This data set lists the minimum direct gap, electron affinity and ionisation energy of 9 films that contain magnesium, all calculated with HSE06@PBE in GPAW. Structural relaxation was done in a separate, earlier step with PBEsol, and the values here were computed on the resulting structures.

\begin{tabular}{lrrrrr}
\hline
crystal & crystal structure & film & minimum direct gap (eV) & electron affinity (eV) & ionisation energy (eV) \\
\hline
MgSiP2(110) & I-42d & 12.2 Å & 1.910 & 4.04 & 5.941 \\
MgCdTeS(11-20) & – & 8 Å, Te at the surface & 2.095 & 3.41 & 5.500 \\
Mg2Cd3O5(110) & – & 9 Å, Mg at the surface & 2.137 & 4.38 & 6.521 \\
Mg3Te2S(11-20) & P3m1 & 4.4 Å & 3.449 & 2.83 & 6.268 \\
MgSe(11-20) & wurtzite & 6.3 Å & 3.783 & 2.99 & 6.773 \\
MgZn3Se2S2(11-20) & P3m1 & 3.9 Å & 4.058 & 2.96 & 7.016 \\
MgSiN2(110) & – & 10 Å, Mg at the surface & 4.151 & 2.30 & 6.250 \\
MgBeO2(11-20) & P3m1 & 10.5 Å & 5.062 & 1.56 & 6.581 \\
MgSiO3(100) & C2/m & 15.5 Å & 5.127 & 2.83 & 7.933 \\
\hline
\end{tabular}

Among the crystals listed, the highest ionisation energy belongs to MgSiO3(100) (7.933 eV) and the lowest ionisation energy to MgCdTeS(11-20) (5.500 eV). In general, the minimum direct gap follows the ionisation energy: where the ionisation energy is higher, the minimum direct gap is usually larger too. One departure from this trend is Mg2Cd3O5(110): its ionisation energy of 6.521 eV is higher than that of MgSiN2(110) (6.250 eV), yet its minimum direct gap, 2.137 eV, is smaller than the 4.151 eV of MgSiN2(110). The same kind of departure appears when MgZn3Se2S2(11-20) is compared with MgBeO2(11-20). The ionisation energy of MgZn3Se2S2(11-20) is higher, at 7.016 eV versus 6.581 eV, while its minimum direct gap is smaller, at 4.058 eV versus 5.062 eV. With ionisation energies of 6.521 eV and 6.581 eV, Mg2Cd3O5(110) and MgBeO2(11-20) are almost alike in this respect, yet their minimum direct gaps differ clearly, at 2.137 eV and 5.062 eV. For the 3 crystals that contain oxygen, the mean ionisation energy comes to 7.012 eV, against 6.291 eV for the other entries.